Lattice parameter a and minimum direct gap of crystals of space group I4_1/a that contain oxygen

The following table gathers 15 crystals of space group I4_1/a that contain oxygen. For each of them, the lattice parameter a and minimum direct gap were obtained by calculation with PBE in GPAW.

```
crystal   a (Å)  minimum direct gap (eV)
SnSiO4   4.7099                      1.9
HfSiO4   4.7687                      4.9
ZrSiO4   4.7727                      4.3
ZrGeO4   4.9131                      3.8
YVO4     5.0599                      2.7
ZrHfO4   5.1034                      4.4
CaSeO4   5.1151                      3.4
BiVO4    5.1680                      2.2
CaMoO4   5.2797                      3.4
SrMoO4   5.4622                      3.6
SrWO4    5.4882                      4.4
NaReO4   5.5037                      3.8
AgReO4   5.5746                      2.5
BaWO4    5.6958                      4.6
RbReO4   5.9970                      4.3
```

For the crystals at hand, the minimum direct gap does not follow the lattice parameter a in any recognisable way. Compare YVO4 and ZrHfO4, whose lattice parameter a values, 5.0599 Å and 5.1034 Å, nearly coincide. The minimum direct gap is 2.7 eV for YVO4 and 4.4 eV for ZrHfO4, a clear difference.